Calculated gap between filled and empty levels and defect formation energy for a set of point defects in crystals that contain sulfur

We report the gap between filled and empty levels and defect formation energy of 11 point defects in crystals that contain sulfur. All values were obtained from PBE calculations performed with ABINIT 10.8.3.

```
crystal     crystal structure                                             defect  gap between filled and empty levels (eV)  defect formation energy (eV)
BaPt2S3              P4_12_12                  Li interstitial, cell of 25 atoms                                     0.000                        -0.072
TiSn3Se2S6                 Cm  S-on-Se antisite (next to 3 Sn), cell of 24 atoms                                     0.340                        -0.033
AlGaIn2S6                  R3  Ga-on-In antisite (site 2 of 2), cell of 30 atoms                                     0.570                         0.074
Cd4Hg2TeS5                 Cm                   S interstitial, cell of 25 atoms                                     0.215                         1.188
Be2Cd2TeS3               P3m1         S vacancy (next to 1 Be), cell of 31 atoms                                     0.000                         1.760
CdHgSeS                   R3m                       Hg vacancy, cell of 27 atoms                                     0.000                         2.191
LiGaSeS                  P3m1                       Li vacancy, cell of 35 atoms                                     0.000                         2.369
BaPbSeS                   R3m                       Se vacancy, cell of 27 atoms                                     1.082                         2.941
Zn3CS                     R32                        S vacancy, cell of 29 atoms                                     1.004                         2.945
KBiS2                    R-3m                 Bi-on-K antisite, cell of 28 atoms                                     0.000                         3.058
PtSiS                   P2_13                       Pt vacancy, cell of 23 atoms                                     0.351                         4.394
```

For the crystals listed, the defect formation energy shows no evident dependence on the gap between filled and empty levels. The defect formation energy ranges from -0.072 eV for the Li interstitial in BaPt2S3 to 4.394 eV for the Pt vacancy in PtSiS. Only neutral defects are treated, and the energies are referenced to the pure elements as the source and sink of exchanged atoms.